Table of mean nearest-neighbour distance and band gap for single layers

Listed below are 10 single layers with their mean nearest-neighbour distance and band gap. All values were calculated with r2SCAN in the unnamed code.

| crystal | mean nearest-neighbour distance (Å) | band gap (eV) |
|---|---|---|
| MgCdBr4 | 2.7107 | 4.1 |
| AlGaTe2 | 2.5796 | 2.1 |
| MgCdCl4 | 2.5424 | 5.0 |
| V2MoO8 | 1.7085 | 1.6 |
| ZnGa2S4 | 2.2773 | 1.7 |
| Al4TeSeS2 | 2.3805 | 1.9 |
| ZrSnP2Cl2 | 2.4533 | 0.7 |
| GaNiS2Br2 | 2.3664 | 0.0 |
| FeNiPBr | 2.1983 | 0.0 |
| MgCdI4 | 2.9559 | 2.8 |

Where the mean nearest-neighbour distance is larger, the band gap is mostly larger too. Against this tendency, GaNiS2Br2 has a larger mean nearest-neighbour distance than V2MoO8 (2.3664 Å against 1.7085 Å) and still a smaller band gap (0.0 eV against 1.6 eV). A further exception is found for ZrSnP2Cl2 and ZnGa2S4: ZrSnP2Cl2 has the larger mean nearest-neighbour distance (2.4533 Å against 2.2773 Å), yet its band gap is smaller than that of ZnGa2S4 (0.7 eV against 1.7 eV). AlGaTe2 and MgCdCl4 have nearly the same mean nearest-neighbour distance (2.5796 Å and 2.5424 Å), but clearly different band gaps: 2.1 eV and 5.0 eV.